**Crystals that contain thallium and their calculated volumes per atom**

The following table reports calculated volumes per atom for 13 crystals that contain thallium. The calculations were made with LDA, and VASP was used throughout. The mean atomic mass is not a result of the calculations. It follows directly from the chemical formula. Volumes calculated with LDA are generally a little smaller than measured values, so the resulting densities are slightly too high.

```json
[
  {"crystal": "TlNiF3 (cubic perovskite)", "volume per atom (Å³)": 12.6, "mean atomic mass (u)": 64.0},
  {"crystal": "TlCu2S2 (I4/mmm)", "volume per atom (Å³)": 17.6, "mean atomic mass (u)": 79.1},
  {"crystal": "TlS (CsCl type)", "volume per atom (Å³)": 21.0, "mean atomic mass (u)": 118.2},
  {"crystal": "GaTl (rock salt)", "volume per atom (Å³)": 23.7, "mean atomic mass (u)": 137.1},
  {"crystal": "TlCl (CsCl type)", "volume per atom (Å³)": 25.2, "mean atomic mass (u)": 119.9},
  {"crystal": "LuTlSe2 (R-3m)", "volume per atom (Å³)": 25.9, "mean atomic mass (u)": 134.3},
  {"crystal": "TlBr (CsCl type)", "volume per atom (Å³)": 28.4, "mean atomic mass (u)": 142.1},
  {"crystal": "RbTl3 (Fm-3m)", "volume per atom (Å³)": 29.4, "mean atomic mass (u)": 174.7},
  {"crystal": "SrTl (CsCl type)", "volume per atom (Å³)": 30.9, "mean atomic mass (u)": 146.0},
  {"crystal": "TlBr (rock salt)", "volume per atom (Å³)": 33.2, "mean atomic mass (u)": 142.1},
  {"crystal": "Tl2Te (antifluorite)", "volume per atom (Å³)": 36.4, "mean atomic mass (u)": 178.8},
  {"crystal": "YTl (zinc blende)", "volume per atom (Å³)": 38.6, "mean atomic mass (u)": 146.6},
  {"crystal": "CsTl (CsCl type)", "volume per atom (Å³)": 41.0, "mean atomic mass (u)": 168.6}
]
```

As a rule, the volume per atom and the mean atomic mass rise together in this table, although individual crystals may depart from this. An exception is found in TlBr (rock salt) and RbTl3. The volume per atom of TlBr (rock salt) is larger (33.2 Å³ against 29.4 Å³), but its mean atomic mass, at 142.1 u, is lower than that of RbTl3, at 174.7 u. The largest volume per atom in the table belongs to CsTl (41.0 Å³). The smallest is that of TlNiF3 (12.6 Å³).